The table below gives the surface energy, ionisation energy and minimum direct gap of 9 films with (110) faces, calculated with PBEsol in the unnamed plane-wave code.

| crystal | crystal structure | film | surface energy (J/m²) | ionisation energy (eV) | minimum direct gap (eV) |
|---|---|---|---|---|---|
| LiF(110) | rock salt | 15.6 Å | 0.8 | 7.2 | 6.23 |
| HC2N3(110) | Cmc2_1 | 3.9 Å | 0.4 | 6.4 | 2.66 |
| Mg3Zn2O5(110) | I4/mmm | 8.5 Å | 0.9 | 5.0 | 2.54 |
| CuBSe2(110) | I-42d | 3.7 Å | 0.3 | 5.7 | 1.97 |
| CuI(110) | zinc blende | 6.3 Å | 0.1 | 4.8 | 1.42 |
| HfCu2Se3(110) | C2/m | 7.5 Å | 0.6 | 5.3 | 1.03 |
| ZnO(110) | P4_2/mnm | 13.7 Å | 1.0 | 6.0 | 0.99 |
| Mg2C(110) | antifluorite | 15.3 Å | 1.4 | 4.0 | 0.64 |
| SrCaSbI(110) | P4/mmm | 9.9 Å | 0.3 | 3.5 | 0.41 |

As a rule, the minimum direct gap is larger where the ionisation energy is higher, though the trend is not strict. The trend does not hold for ZnO(110) and Mg3Zn2O5(110). Although ZnO(110) has a higher ionisation energy (6.0 eV versus 5.0 eV), its minimum direct gap is smaller, at 0.99 eV compared with 2.54 eV.